Results for crystals of space group P2_1/m: mean nearest-neighbour distances

The table lists the mean nearest-neighbour distances of 10 crystals of space group P2_1/m, calculated with LDA in SIESTA 5.4.2. The mean atomic mass requires no calculation of the crystal. It follows from the formula alone.

```
crystal,mean nearest-neighbour distance (Å),mean atomic mass (u)
ZrHfSe4,2.65,98
ZrSeS,2.57,67
HfSeS,2.54,97
WMoSe4,2.54,99
TiSeS,2.43,53
TiPdSi2,2.40,53
CoPt3Si4,2.35,95
TaVO5,1.80,45
PbSO3,1.76,57
BeAlGaO4,1.70,24
```

A larger mean nearest-neighbour distance is, for the most part, accompanied by a higher mean atomic mass. The tendency does not hold for TiSeS and CoPt3Si4. Although TiSeS has a larger mean nearest-neighbour distance (2.43 Å, compared with 2.35 Å), its mean atomic mass is lower: 53 u against 95 u. Although the mean nearest-neighbour distance of ZrSeS (2.57 Å) is close to that of WMoSe4 (2.54 Å), their mean atomic masses differ clearly, at 67 u and 99 u.